**Crystals of three elements: minimum direct gap and effective hole mass**

For 6 crystals of three elements, the minimum direct gap and effective hole mass are given in the following table. The values were obtained from calculations with HISS in the unnamed plane-wave code. Before these calculations, the crystal structures had been relaxed with HSE06+D3.

| crystal | structure | minimum direct gap (eV) | hole mass (mₑ) |
|---|---|---|---|
| SeCO | R3m | 5.9 | 2.6 |
| H27SeC17 | P-1 | 3.8 | 3.0 |
| H4SeC7 | Pbca | 3.6 | 1.6 |
| TeH27C17 | P-1 | 3.2 | 1.7 |
| Ga2SnI6 | R3 | 3.0 | 1.1 |
| YSiTe3 | P-31m | 2.0 | 0.3 |

For H27SeC17, the effective hole mass is largest in the table, at 3.0 mₑ. For YSiTe3, it is smallest, at 0.3 mₑ. As a rule, crystals with a larger effective hole mass are seen to have a larger minimum direct gap as well, although there are exceptions. Not all crystals follow the trend, as H27SeC17 and SeCO show. The effective hole mass is larger for H27SeC17 (3.0 mₑ versus 2.6 mₑ), but the minimum direct gap of H27SeC17, 3.8 eV, is smaller than that of SeCO, 5.9 eV. For the 3 crystals that contain selenium, the effective hole mass averages 2.4 mₑ. The remaining crystals average 1.0 mₑ.